Listed here are the defect formation energy, maximum gap near the Fermi level and outward shift of the neighbours of 11 zinc vacancies. Each value was computed with PBE in the unnamed plane-wave code.

| crystal | crystal structure | defect | defect formation energy (eV) | max. gap near the Fermi level (eV) | mean outward shift of neighbours (Å) |
|---|---|---|---|---|---|
| ZnF2 | P4_2/mnm | Zn vacancy, cell of 23 atoms | 0.79 | 3.999 | 0.18 |
| HfZn2SnO6 | R3 | Zn vacancy (site 2 of 2), cell of 39 atoms | 5.13 | 2.588 | 0.21 |
| MgZnO2 | P3m1 | Zn vacancy, cell of 35 atoms | 5.53 | 1.951 | 0.26 |
| ZnAl2Se4 | I-4 | Zn vacancy, cell of 34 atoms | 3.29 | 1.914 | −0.08 |
| ZnCr2O4 | I4_1/amd | Zn vacancy, cell of 27 atoms | 2.63 | 1.377 | 0.10 |
| Mg2ZnCdO4 | Cm | Zn vacancy (site 1 of 2), cell of 31 atoms | 4.36 | 1.319 | 0.13 |
| Mg2ZnHgO4 | Amm2 | Zn vacancy, cell of 31 atoms | 5.22 | 1.036 | 0.60 |
| ZnCdTe2 | R3m | Zn vacancy, cell of 27 atoms | 2.36 | 0.901 | −0.08 |
| Zn5TeSe3S | Imm2 | Zn vacancy (site 2 of 5), cell of 29 atoms | 2.17 | 0.718 | −0.23 |
| Zn2SnO4 | spinel | Zn vacancy, cell of 27 atoms | 5.47 | 0.466 | 0.16 |
| Zn2InAgSe4 | Cm | Zn vacancy (site 1 of 2), cell of 31 atoms | 2.28 | 0.372 | −0.10 |

A larger outward shift of the neighbours goes with a higher defect formation energy in most cases here. One exception is the Zn vacancy in ZnF2 against the Zn vacancy in ZnAl2Se4. The Zn vacancy in ZnF2 has the larger outward shift of the neighbours (0.18 Å against −0.08 Å), but its defect formation energy is lower: 0.79 eV against 3.29 eV. Of these crystals, the Zn vacancy in MgZnO2 has the highest defect formation energy, at 5.53 eV. The Zn vacancy in ZnF2 has the lowest defect formation energy, at 0.79 eV.